Calculated band gaps of crystals that contain lead

VASP was used with SCAN to calculate the band gaps of 8 crystals that contain lead. The table gives the results. Before these calculations, the structures had been relaxed with r2SCAN. The column of mean atomic mass is not output of the calculations. It is taken from the formula.

```
crystal                 band gap (eV)  mean atomic mass (u)
BaHfSnPbO6 (P4/mmm)             2.682                  73.8
BaCaSn4Pb2O12 (P4/mmm)          1.979                  62.9
CaTi2PbO6 (P4/mmm)              1.968                  43.9
MgSn2Pb3Se6 (P3m1)              0.175                 113.1
Ge3SnPb3C (Cm)                  0.000                 121.3
Ge3Sn2Pb2C (R3m)                0.000                 110.2
HgPb2Se3 (Immm)                 0.000                 142.0
Ge3PbTe4 (Pm-3m)                0.000                 116.9
```

Of the crystals listed, 3 contain oxygen. Their band gap averages 2.210 eV, against 0.035 eV for the others. Where the band gap is larger, the mean atomic mass is mostly lower. BaHfSnPbO6 is an exception. Its band gap is larger than that of CaTi2PbO6, 2.682 eV against 1.968 eV. Yet its mean atomic mass is higher, 73.8 u against 43.9 u.